### A table of band gap and electron affinity for films that contain tellurium

In the following table, 14 films that contain tellurium are compared by their band gap and electron affinity, each value calculated with r2SCAN in GPAW. Before these calculations, all structures were relaxed with PBEsol.

| crystal | crystal structure | film | band gap (eV) | electron affinity (eV) |
|---|---|---|---|---|
| CdTe(110) | – | 9 Å, Te at the surface | 1.90 | 3.621 |
| Cd2TeSe(110) | – | 9 Å, Se at the surface | 1.59 | 4.130 |
| CdSnTeSe(11-20) | R3m | 8.5 Å | 0.82 | 3.811 |
| PbTe(001) | rock salt | 9.6 Å | 0.97 | 3.583 |
| Al2TeC(11-20) | R3m | 7.2 Å | 1.10 | 3.703 |
| Cd4HgTe5(100) | Imm2 | 6.9 Å | 1.73 | 3.649 |
| Zn2TeSe(10-10) | – | 7 Å, Se at the surface | 2.41 | 3.520 |
| ZnCdTe2(110) | I-42d | 11.1 Å | 2.02 | 3.414 |
| PtTeSe(11-20) | P3m1 | 3.9 Å | 0.49 | 4.002 |
| CdHgTeSe(11-20) | R3m | 4.5 Å | 1.80 | 3.735 |
| Cd2Pb3Te5(100) | C2/m | 6.4 Å | 0.27 | 4.527 |
| Ru2Te3S(010) | – | 13 Å, S at the surface | 0.17 | 4.764 |
| Zn2Cd2TeSe3(010) | Cm | 4.2 Å | 2.82 | 3.229 |
| Cd5HgTe3Se3(010) | Cm | 13.4 Å | 1.24 | 4.330 |

Zn2Cd2TeSe3(010) has the largest band gap in the table, 2.82 eV, and Ru2Te3S(010) the smallest band gap, 0.17 eV. Where the band gap is larger, the electron affinity is mostly smaller.

For CdHgTeSe(11-20) and PbTe(001) the tendency does not hold. With 1.80 eV, the band gap of CdHgTeSe(11-20) is larger than the 0.97 eV of PbTe(001), yet its electron affinity, 3.735 eV, is larger than 3.583 eV. Taken on their own, the 3 crystals that contain zinc give a mean band gap of 2.42 eV, against 1.10 eV for the rest.